# Formation energy, density and mean nearest-neighbour distance of crystals of space group R-3m

MACE 0.3.16 was used with MACE-MPA-0 for all entries. The table holds formation energy, density and mean nearest-neighbour distance. It covers 17 crystals of space group R-3m.

| crystal | formation energy (eV/atom) | density (g/cm³) | mean nearest-neighbour distance (Å) |
|---|---|---|---|
| Ba3Ta2O8 | -3.13 | 6.3 | 2.0499 |
| Rb2CdSe2O6 | -1.42 | 4.5 | 2.0300 |
| Cu2H3ClO3 | -0.92 | 3.6 | 1.3419 |
| Nb4CrN5 | -0.84 | 7.8 | 2.1663 |
| B6O | -0.78 | 2.6 | 1.5716 |
| Hf2W3N5 | -0.71 | 14.9 | 2.2040 |
| BeAu4O6 | -0.45 | 8.9 | 1.9905 |
| Sn2SeS3 | -0.38 | 4.6 | 2.6173 |
| Cd3HgSe4 | -0.37 | 7.4 | 2.8756 |
| TaW2B6 | -0.29 | 12.7 | 1.9623 |
| MgSiP2 | -0.24 | 2.9 | 2.4909 |
| Ni4CuAuSn2 | -0.12 | 10.8 | 2.5655 |
| NiIr | 0.03 | 16.1 | 2.6005 |
| Fe3Pd | 0.10 | 8.6 | 2.5720 |
| TiMo | 0.13 | 7.4 | 2.7188 |
| NbW | 0.35 | 13.0 | 2.8452 |
| FeAg | 0.41 | 9.0 | 2.7463 |

There is a trend here. Where the mean nearest-neighbour distance is larger, the formation energy is mostly higher as well. Cd3HgSe4 and Fe3Pd break this trend. Cd3HgSe4 has the larger mean nearest-neighbour distance of the two, 2.8756 Å against 2.5720 Å. Yet its formation energy is lower: -0.37 eV/atom against 0.10 eV/atom.

5 of the crystals contain oxygen. Their mean formation energy is -1.34 eV/atom. For the others it is -0.16 eV/atom. A similar mean nearest-neighbour distance does not mean a similar formation energy. Ba3Ta2O8 has 2.0499 Å and Rb2CdSe2O6 has 2.0300 Å. Yet their formation energy values are -3.13 eV/atom and -1.42 eV/atom. FeAg has the highest formation energy in the table, at 0.41 eV/atom. Ba3Ta2O8 has the lowest, at -3.13 eV/atom.